## Crystals that contain copper compared by mean nearest-neighbour distances

Here we compare mean nearest-neighbour distances for 10 crystals that contain copper. The values come from calculations with r2SCAN+rVV10, run in the unnamed code. The mean atomic mass is not a calculated result. It follows from the formula.

| crystal | structure | mean nearest-neighbour distance (Å) | mean atomic mass (u) |
|---|---|---|---|
| Cu2HN | R3m | 1.51 | 36 |
| Cu4SiGeSn2O12 | R3 | 1.90 | 39 |
| CuO | P4_2/mmc | 1.93 | 40 |
| Cu2SiS3 | Cmc2_1 | 2.17 | 42 |
| CuPdSi3Ge | R3m | 2.43 | 54 |
| Zn4Cu4AsP3 | P-43m | 2.43 | 57 |
| NiCu | R-3m | 2.47 | 61 |
| HfCuN2 | I4_1/amd | 2.13 | 68 |
| Cu4Mo | I4/m | 2.48 | 70 |
| TaCu3Te4 | P-43m | 2.60 | 110 |

There is a tendency here. Crystals with a higher mean atomic mass mostly show a larger mean nearest-neighbour distance too. One exception is HfCuN2 compared with CuPdSi3Ge. The mean atomic mass of HfCuN2 is higher (68 u against 54 u). Its mean nearest-neighbour distance, 2.13 Å, is still smaller than the 2.43 Å of CuPdSi3Ge. Compare the two ends. TaCu3Te4 shows the largest mean nearest-neighbour distance, 2.60 Å. Cu2HN shows the smallest mean nearest-neighbour distance, 1.51 Å.